### Calculated Poisson's ratio, Young's modulus and elastic constant C44 for crystals that contain oxygen

Calculated Poisson's ratio, Young's modulus and elastic constant C44 of 13 crystals that contain oxygen (CHGNet 0.3.0, the chgnet package). Mean atomic masses follow from the formulas, not from the calculations.

\begin{tabular}{lrrrr}
\hline
crystal & Poisson's ratio & Young's modulus (GPa) & mean atomic mass (u) & C44 (GPa) \\
\hline
Re2MoO9 (P4/mmm) & 0.290 & 246.4 & 51.0 & 48 \\
CO2 (P4\_12\_12) & 0.134 & 219.0 & 14.7 & 127 \\
Mg3CuO4 (Pm-3m) & 0.301 & 171.4 & 25.1 & 81 \\
CrWO6 (Fm-3m) & 0.342 & 170.2 & 41.5 & 36 \\
LiTaO3 (R3c) & 0.248 & 160.5 & 47.2 & 67 \\
LiTiO2 (P4/mmm) & 0.338 & 145.4 & 21.7 & 70 \\
Na2TaOsO6 (R-3) & 0.309 & 133.2 & 51.3 & 46 \\
TaSbO5 (I4mm) & 0.325 & 121.5 & 54.7 & 18 \\
Mn3SeO6 (R-3) & 0.359 & 107.5 & 34.0 & 40 \\
SiO2 (P3\_121) & 0.172 & 88.6 & 20.0 & 43 \\
V3GeS4O (P-6m2) & 0.327 & 87.9 & 41.1 & 47 \\
HfGeO4 (I-4m2) & 0.422 & 86.8 & 52.5 & 14 \\
Ti3GeS4O (P-6m2) & 0.367 & 61.0 & 40.1 & 22 \\
\hline
\end{tabular}

Where the elastic constant C44 is higher, the Young's modulus is mostly higher as well. Compared with CrWO6, V3GeS4O has the higher elastic constant C44 (47 GPa against 36 GPa), yet its Young's modulus of 87.9 GPa is lower than the 170.2 GPa of CrWO6. Re2MoO9 has the highest Young's modulus (246.4 GPa), Ti3GeS4O the lowest Young's modulus (61.0 GPa).